### A table of density and lattice parameter a for crystals of space group Pmm2 that contain arsenic

For this table we took 7 crystals of space group Pmm2 that contain arsenic and ran PW91 calculations in GPAW to get their density and lattice parameter a. The mean atomic mass column came from the formulas, not from the calculations.

\begin{tabular}{lrrr}
\hline
crystal & mean atomic mass (u) & density (g/cm³) & a (Å) \\
\hline
Al2AsP & 40.0 & 2.998 & 3.9715 \\
AlInAsP & 61.9 & 4.162 & 4.1015 \\
BaPbAsI & 136.6 & 4.445 & 4.4850 \\
AlGaSbAs & 73.3 & 4.562 & 4.2215 \\
GaIn3AsP3 & 72.8 & 4.716 & 4.1641 \\
GaInAsP & 72.6 & 4.816 & 4.1160 \\
InBAsP & 57.9 & 4.971 & 3.6273 \\
\hline
\end{tabular}

BaPbAsI stood out with the largest lattice parameter a of the set, 4.4850 Å, and InBAsP with the smallest lattice parameter a, 3.6273 Å. Crystals whose mean atomic mass was higher usually had a lattice parameter a that was larger as well, with some exceptions. One exception was InBAsP against Al2AsP. InBAsP had the higher mean atomic mass (57.9 u against 40.0 u), yet its lattice parameter a was smaller, 3.6273 Å against 3.9715 Å. Averaged over the 4 crystals that contain indium, the lattice parameter a came to 4.0022 Å, and over the rest to 4.2260 Å.